Calculations with PBE in SIESTA 5.4.2 supply the maximum atomic spin moment and density of states near the Fermi level of the 10 films with (001) faces gathered in the following table.

| crystal | crystal structure | film | max. spin moment of an atom (μB) | DOS within 0.2 eV of the Fermi level (states/eV per atom) |
|---|---|---|---|---|
| Cs2Mo(001) | Pnma | 12.6 Å | 5.020 | 0.80 |
| Cr3Te4(001) | C2/m | 18.4 Å | 3.728 | 0.42 |
| Mn3SbP2(001) | – | 9 Å, Sb at the surface | 2.952 | 0.64 |
| Fe(001) | Fd-3m | 6.1 Å | 2.948 | 0.94 |
| FeCoNi(001) | P2/m | 12.3 Å | 2.873 | 0.84 |
| Mn3P2Te(001) | – | 9 Å, Te at the surface | 2.618 | 0.56 |
| Co(001) | fcc | 3.5 Å | 1.794 | 1.20 |
| Fe3RuSi4(001) | – | 9 Å, Ru at the surface | 1.005 | 0.90 |
| Ni(001) | fcc | 14.1 Å | 0.721 | 1.73 |
| TiAu2(001) | I4/mmm | 8.5 Å | 0.546 | 1.15 |

At the top of the range in maximum atomic spin moment stands Cs2Mo(001) with 5.020 μB, while TiAu2(001), with 0.546 μB, sits at the bottom. As a rule, the density of states near the Fermi level tends to be lower where the maximum atomic spin moment is larger. For Cs2Mo(001), the maximum atomic spin moment of 5.020 μB exceeds the 2.618 μB of Mn3P2Te(001), yet its density of states near the Fermi level is higher, 0.80 states/eV per atom against 0.56 states/eV per atom, contrary to the trend.